Calculated formation energy, lattice parameter a and band gap of crystals of space group R32

The following table contains calculated formation energy, lattice parameter a and band gap for 19 crystals of space group R32. The calculations used LAK as implemented in VASP 6.6.1.

| crystal | formation energy (eV/atom) | a (Å) | band gap (eV) |
|---|---|---|---|
| LaScAl2O6 | -3.52 | 5.29 | 4.3 |
| SrSc2TiO6 | -3.40 | 5.61 | 2.3 |
| SrZrAl2O6 | -3.32 | 5.29 | 4.0 |
| Ta3C2N | -0.57 | 5.26 | 0.0 |
| TaV2N3 | -1.25 | 4.92 | 0.0 |
| SrTiAl2O6 | -3.10 | 5.22 | 2.0 |
| Ta3CN2 | -0.93 | 5.19 | 0.0 |
| Ta2VN3 | -1.25 | 5.04 | 0.0 |
| LaYAl2O6 | -3.63 | 5.35 | 5.2 |
| ZrAl2PbO6 | -2.83 | 5.33 | 2.6 |
| BaZrAl2O6 | -3.17 | 5.38 | 3.5 |
| VW2N3 | -0.56 | 4.92 | 0.0 |
| Mg5Au | -0.18 | 5.32 | 0.0 |
| SrTiGa2O6 | -2.50 | 5.40 | 2.1 |
| LuYAl2O6 | -3.61 | 5.27 | 6.0 |
| VMo2N3 | -0.66 | 4.94 | 0.0 |
| SrTiBi2O6 | -2.10 | 6.09 | 1.0 |
| Mg5Pb | 0.03 | 5.59 | 0.0 |
| LaLuAl2O6 | -3.59 | 5.34 | 5.6 |

The mean band gap is 4.2 eV for the 8 crystals that contain aluminium and 0.5 eV for the rest. A larger band gap tends to accompany a lower formation energy, though not in every case. BaZrAl2O6 departs from this tendency: its band gap is larger than that of SrSc2TiO6 (3.5 eV against 2.3 eV), yet its formation energy is higher (-3.17 eV/atom against -3.40 eV/atom). It cannot be inferred from these calculations that all of the crystals are obtainable in practice, and some have so far been proposed only theoretically.